## Calculated distance to the site's neighbours, density of states near the Fermi level and change in volume per atom for point defects in crystals that contain zirconium

We calculated the distance to the site's neighbours, density of states near the Fermi level and change in volume per atom of 14 point defects in crystals that contain zirconium. The method was LDA. The program was GPAW. The results are collected in the table below.

| crystal | crystal structure | defect | mean distance to neighbours (Å) | DOS within 0.4 eV of the Fermi level (states/eV per atom) | change in volume (%) |
|---|---|---|---|---|---|
| ZrTiSe4 | P2/m | 25% Bi, −1.5% biaxial strain in the (100) plane | 2.9559 | 0.554 | 6.700 |
| ZrTe2 | CdI2 type | 25% I, +1% biaxial strain in the (0001) plane | 2.9376 | 0.472 | 2.335 |
| ZrTiN2 | P3m1 | 16.7% C | 2.1377 | 0.330 | 1.165 |
| ZrTi3Nb2N6 | P4/mmm | 16.7% C | 2.1301 | 0.375 | 0.868 |
| ZrHfN2 | P-6m2 | 25% O, −1.2% biaxial strain in the (0001) plane | 2.2865 | 0.293 | 0.756 |
| ZrHfMo4 | F-43m | 25% W | 2.6455 | 0.564 | 0.499 |
| Zr5SiSb3 | P6_3/mcm | 16.7% Sn | 3.1444 | 0.436 | 0.174 |
| ZrTaPb2O6 | P4/mmm | 16.7% N | 2.0518 | 0.003 | -0.150 |
| Zr2As3P | Pm | 25% Hf | 2.7660 | 0.187 | -0.423 |
| ZrTiPb2 | Pmma | 25% W | 3.1252 | 0.691 | -0.604 |
| ZrCo2 | cubic Laves | Nb-doped, cell of 24 atoms | 2.7920 | 1.222 | -0.787 |
| Zr2CS | P6_3/mmc | 25% Hf | 2.2599 | 0.215 | -0.832 |
| ZrHfTeS3 | P3m1 | 16.7% As | 2.7135 | 0.327 | -1.903 |
| ZrN | rock salt | 12.5% V | 2.1990 | 0.354 | -3.012 |

Which crystal has the largest change in volume per atom? The answer is ZrTiSe4 with 25% Bi, with 6.700 %. The smallest change in volume per atom is found for ZrN with 12.5% V, with -3.012 %. Sorting the crystals by density of states near the Fermi level does not sort them by change in volume per atom. No clear link between the two appears here. Some crystals contain titanium. There are 4 of them. On average, their change in volume per atom is 2.032 %. For the others, the average is -0.334 %.